### Calculated shear modulus and elastic constant C11 for crystals that contain oxygen

Calculations with PET-OMat-S in UPET gave the shear modulus and elastic constant C11 of 12 crystals that contain oxygen, which are collected in the table.

| crystal | structure | shear modulus (GPa) | C11 (GPa) |
|---|---|---|---|
| WSeO2 | P4/mmm | 87.7 | 473.24 |
| TaAgO3 | cubic perovskite | 82.9 | 400.11 |
| MoSeO2 | P4/mmm | 71.9 | 396.70 |
| La3MnAl2O9 | P4/mmm | 97.1 | 303.60 |
| YV3O6 | R3 | 53.7 | 269.41 |
| Li2VSbO6 | P4/m | 98.7 | 246.95 |
| SrLaFe2O5 | P4/mmm | 49.7 | 196.03 |
| HfFe2O4 | spinel | 35.4 | 174.27 |
| Cd2WGeO6 | R3 | 31.6 | 160.44 |
| TiSiO4 | F-43m | 26.4 | 134.69 |
| Ca2WMoO8 | I-4 | 27.9 | 126.29 |
| BeSO4 | I-4 | 38.3 | 86.34 |

The shear modulus ranges from 26.4 GPa for TiSiO4 to 98.7 GPa for Li2VSbO6. As a tendency, the crystals whose shear modulus is higher also show a higher elastic constant C11. Compared with TaAgO3, Li2VSbO6 has a higher shear modulus, 98.7 GPa against 82.9 GPa. Its elastic constant C11, however, is lower: 246.95 GPa against 400.11 GPa.